# Computed Young's modulus, elastic constant C44, formation energy and bulk modulus of crystals that contain phosphorus

For 7 crystals that contain phosphorus, the Young's modulus, elastic constant C44, formation energy and bulk modulus given here were computed at the PET-MAD-S 1.6 level using UPET.

```
crystal        structure  Young's modulus (GPa)  C44 (GPa)  formation energy (eV/atom)  bulk modulus (GPa)
B5PN4                R3m                  603.3        265                       -0.84               292.7
NbP               I4_1md                  246.0         97                       -1.11               168.9
Y4PS3              Pm-3m                  117.6         26                       -2.23                90.5
AlP            NiAs type                  112.8         27                       -0.44               100.5
Al4In4SbAs3P4        R3m                   82.2         28                       -0.46                63.8
In4Sb2AsP            R3m                   58.4         20                       -0.26                50.0
In5BiSb3P            R3m                   54.8         19                       -0.19                44.2
```

In general, the bulk modulus rises with the elastic constant C44, though not in every case. The trend does not hold for Al4In4SbAs3P4 and Y4PS3. Although the elastic constant C44 of Al4In4SbAs3P4 is higher (28 GPa compared with 26 GPa), its bulk modulus of 63.8 GPa is lower than the 90.5 GPa of Y4PS3. The elastic constant C44 is highest for B5PN4 and lowest for In5BiSb3P, with values of 265 GPa and 19 GPa respectively. The 3 crystals that contain indium have a mean elastic constant C44 of 22 GPa, compared with 104 GPa for the others.